### Summary of minimum direct gaps for crystals that contain magnesium

For 11 crystals that contain magnesium, the minimum direct gaps were calculated with LDA (VWN), using FLEUR MaX-R8.1. The results are given in the table below. The crystal structures had been relaxed with PBEsol before these calculations were run. No calculation was needed for the mean atomic mass, since it follows from the formula.

| crystal | minimum direct gap (eV) | mean atomic mass (u) |
|---|---|---|
| LiMgF3 (cubic perovskite) | 6.261 | 17.6 |
| Mg3ZnO4 (P4/mmm) | 3.533 | 25.3 |
| Mg3ZnO4 (Cmmm) | 3.397 | 25.3 |
| Mg3ZnO4 (Pm-3m) | 3.366 | 25.3 |
| MgB2C2 (P-3m1) | 2.935 | 14.0 |
| MgTiO3 (cubic perovskite) | 2.162 | 24.0 |
| MgCdO2 (P4/mmm) | 2.092 | 42.2 |
| Mg3CdSe2S2 (Cmm2) | 1.987 | 50.9 |
| MgZn2O3 (P3m1) | 1.245 | 33.8 |
| NaMgSb (P4/nmm) | 1.091 | 56.4 |
| MgBeHgS3 (P3m1) | 0.920 | 55.0 |

The minimum direct gap ranges from 0.920 eV for MgBeHgS3 to 6.261 eV for LiMgF3. In most cases, a higher mean atomic mass goes together with a smaller minimum direct gap. Compare Mg3ZnO4 (P4/mmm) and MgB2C2: the mean atomic mass is higher for Mg3ZnO4 (P4/mmm) (25.3 u as opposed to 14.0 u), yet the minimum direct gap of Mg3ZnO4 (P4/mmm) is larger, at 3.533 eV against 2.935 eV.